Computed effective electron mass, mean nearest-neighbour distance and band gap of crystals of space group Fmmm

Each row is one of 16 crystals of space group Fmmm. The columns hold the effective electron mass, mean nearest-neighbour distance and band gap. We calculated them in VASP with r2SCAN.

| crystal | electron mass (mₑ) | mean nearest-neighbour distance (Å) | band gap (eV) |
|---|---|---|---|
| Rb2Co3S4 | 1.1 | 2.4555 | 1.216 |
| Rb2Pt3S4 | 0.9 | 2.6253 | 1.607 |
| PdPt3S4 | 0.8 | 2.3220 | 0.372 |
| HfSiO4 | 0.8 | 1.7162 | 4.793 |
| Rb2Pt3Se4 | 0.7 | 2.7476 | 1.255 |
| SnSiO4 | 0.6 | 1.7071 | 3.080 |
| SiGeO4 | 0.5 | 1.6421 | 4.824 |
| Ca7MgC16 | 0.5 | 1.6536 | 2.239 |
| Ca5Mg3C16 | 0.5 | 1.6253 | 2.285 |
| Ca3Mg5C16 | 0.5 | 1.5971 | 2.273 |
| Al2Cl3F3 | 0.4 | 2.0003 | 3.143 |
| LaTaN2O | 0.4 | 2.1479 | 0.998 |
| Cs2AgAuBr2Cl4 | 0.3 | 2.6673 | 0.611 |
| HfSiGe2Sn4O16 | 0.3 | 1.9284 | 2.125 |
| Cs2Pb2Br3Cl3 | 0.2 | 3.1186 | 2.111 |
| Sc2AlIn3N6 | 0.2 | 2.1914 | 1.314 |

Of all crystals here, SiGeO4 has the largest band gap: 4.824 eV. PdPt3S4 has the smallest band gap: 0.372 eV. Crystals with a larger band gap tend to have a smaller mean nearest-neighbour distance. Compare Cs2Pb2Br3Cl3 with PdPt3S4. The band gap is 2.111 eV for Cs2Pb2Br3Cl3 and 0.372 eV for PdPt3S4. By the tendency, you would expect the opposite of what we find: the mean nearest-neighbour distance of Cs2Pb2Br3Cl3 is larger, 3.1186 Å against 2.3220 Å. Compare HfSiGe2Sn4O16 with Cs2Pb2Br3Cl3. The band gap is almost equal (2.125 eV and 2.111 eV). The mean nearest-neighbour distance is not: 1.9284 Å for HfSiGe2Sn4O16, 3.1186 Å for Cs2Pb2Br3Cl3.